What follows is a set of 15 crystals that contain copper, with the Debye temperature, shear modulus and volume per atom of each worked out by calculation with MACE-MPA-0 in MACE 0.3.16.

```
crystal,elastic Debye temperature (K),shear modulus (GPa),volume per atom (Å³)
InCu3Au3Sn5 (P3m1),163.6,18,21.59
Cu2HgGeS4 (P1),203.0,15,20.80
Ni3Cu2Ag3Sn4 (P2/m),183.0,17,17.83
CeCu2BiSe2O2 (P4mm),232.6,26,17.76
ZrTaCu (I4mm),219.9,31,17.64
Al4Cu (C2/m),309.4,19,15.45
Al3Cu4AgPt2 (Cm),281.9,40,15.09
Al8CoCu3 (C222),415.3,41,14.56
AlCu2Ag (R3m),300.7,36,14.48
CuSnO3 (C2/m),344.5,34,13.38
Ca2CuAsO4 (P4/mmm),441.8,44,13.23
Co2Cu2Ag (C2/m),274.1,33,12.89
CoNi2Cu (P3m1),432.9,75,11.13
Ni5Cu (Cm),438.7,77,11.05
Li4CoCuO4 (P2/m),555.8,47,9.74
```

For Debye temperature, Li4CoCuO4 sits at the upper end of the table with 555.8 K and InCu3Au3Sn5 at the lower end with 163.6 K. On the whole, crystals with a higher shear modulus also have a higher Debye temperature, though the rule is not strict. The trend is not without exceptions. The shear modulus of Co2Cu2Ag is higher than that of Al4Cu, 33 GPa compared with 19 GPa, but the Debye temperature of Co2Cu2Ag is lower: 274.1 K against 309.4 K.